# Computed maximum atomic spin moment and work function for films that contain cobalt

This table gives the maximum atomic spin moment and work function of 10 films that contain cobalt. All values were calculated with PBE using VASP. I took the geometries from a prior relaxation with PBEsol.

```
crystal,crystal structure,film,max. spin moment of an atom (μB),work function (eV)
Fe2CoNi(110),P4/mmm,8.1 Å,2.895,4.750
FeCoNi(010),Imm2,5.3 Å,2.860,4.668
FeCoNi2(110),Pmmm,8.0 Å,2.785,5.083
AlFe2Co(110),–,"8 Å, Al at the surface",2.513,4.435
FeCoRu(010),–,"8 Å, Ru at the surface",2.344,4.933
CoRh4(311),–,"11 Å, Co at the surface",1.910,4.487
CoNiCu(100),Imm2,6.1 Å,1.869,4.443
Co3Pd2(0001),–,"10 Å, Pd at the surface",1.753,4.976
AlCo2Ir(010),Immm,8.2 Å,1.649,4.758
ZnCo2Sn(110),P4/mmm,4.3 Å,1.364,4.401
```

The maximum atomic spin moment and the work function do not appear to be related in any clear way here. The work function ranges from 4.401 eV for ZnCo2Sn(110) to 5.083 eV for FeCoNi2(110).